## Table of change in volume per atom and distance to the site's neighbours for point defects in crystals that contain indium

The table lists change in volume per atom and distance to the site's neighbours for 10 point defects in crystals that contain indium, calculated with GFN1-xTB in tblite 0.8.0.

```
crystal,crystal structure,defect,change in volume (%),mean distance to neighbours (Å)
In3AsP2,Cm,16.7% Ru,-5.49,2.33
AlIn5P6,P-4m2,"O-doped, cell of 24 atoms",-2.21,2.37
AlIn4P5,R3m,25% Zn,-0.97,2.54
Al2In5AsP6,Imm2,20% Sn,-0.81,2.52
GaIn5As3P3,P3m1,"Sn-doped, cell of 48 atoms",-0.32,2.54
InP,rock salt,"As-doped, cell of 54 atoms",-0.22,2.76
GaInP2,R3m,"Si-doped, cell of 28 atoms",0.64,2.52
Al2In5P7,R3m,"Hg-doped, cell of 42 atoms",0.80,2.67
Ga3InAs4,R3m,"Sn-doped, cell of 48 atoms",1.36,2.61
AlGa2InAs4,P3m1,25% Sn,1.62,2.65
```

Crystals with a larger change in volume per atom mostly have a larger distance to the site's neighbours, with some exceptions. One exception: the change in volume per atom of Sn-doped Ga3InAs4 is larger than that of As-doped InP, 1.36 % against −0.22 %, yet its distance to the site's neighbours, 2.61 Å, is smaller than 2.76 Å. The 4 crystals that contain gallium have a mean change in volume per atom of 0.83 %, the rest −1.48 %.